Using r2SCAN as implemented in VASP, we computed the defect formation energy, maximum atomic spin moment and outward shift of the neighbours of 10 point defects in crystals that contain lead. The table below summarizes these values.

<table>
<tr><th>crystal</th><th>crystal structure</th><th>defect</th><th>defect formation energy (eV)</th><th>max. spin moment of an atom (μB)</th><th>mean outward shift of neighbours (Å)</th></tr>
<tr><td>Pb5Se2S3</td><td>R-3m</td><td>Pb vacancy (site 2 of 3), cell of 29 atoms</td><td>2.5</td><td>0.000</td><td>0.1</td></tr>
<tr><td>PbCl2</td><td>fluorite</td><td>Cl vacancy, cell of 23 atoms</td><td>3.6</td><td>0.054</td><td>0.0</td></tr>
<tr><td>Al2SnPbO6</td><td>R3</td><td>Al vacancy (site 2 of 2), cell of 39 atoms</td><td>7.8</td><td>0.080</td><td>0.2</td></tr>
<tr><td>PbF2</td><td>Pnma</td><td>F vacancy (4-fold site), cell of 23 atoms</td><td>1.3</td><td>0.126</td><td>-0.1</td></tr>
<tr><td>TlPbI3</td><td>Cmcm</td><td>I vacancy (site 2 of 2), cell of 29 atoms</td><td>2.7</td><td>0.145</td><td>-0.1</td></tr>
<tr><td>Zn2Pb6Se5S3</td><td>Pm</td><td>Pb-on-S antisite (next to 3 Pb), cell of 32 atoms</td><td>3.2</td><td>0.361</td><td>0.1</td></tr>
<tr><td>ZrTi2Pb3O9</td><td>Pmm2</td><td>Zr-on-Pb antisite (site 1 of 2), cell of 30 atoms</td><td>-2.4</td><td>0.420</td><td>-0.1</td></tr>
<tr><td>PbS</td><td>rock salt</td><td>S-on-Pb antisite, cell of 32 atoms</td><td>1.8</td><td>0.598</td><td>0.0</td></tr>
<tr><td>Pb4Se3S</td><td>P4/mmm</td><td>Se-on-Pb antisite (next to 4 S and 2 Se), cell of 32 atoms</td><td>3.2</td><td>0.695</td><td>0.0</td></tr>
<tr><td>PbHBrO</td><td>Pnma</td><td>Pb-on-Br antisite, cell of 32 atoms</td><td>4.3</td><td>0.725</td><td>0.1</td></tr>
</table>

The maximum atomic spin moment ranges from 0.000 μB for the Pb vacancy in Pb5Se2S3 up to 0.725 μB for the Pb-on-Br antisite in PbHBrO. Within this table, the maximum atomic spin moment and the outward shift of the neighbours show no clear relation to each other.

All defects considered are neutral, with energies given for atoms exchanged with the pure elements.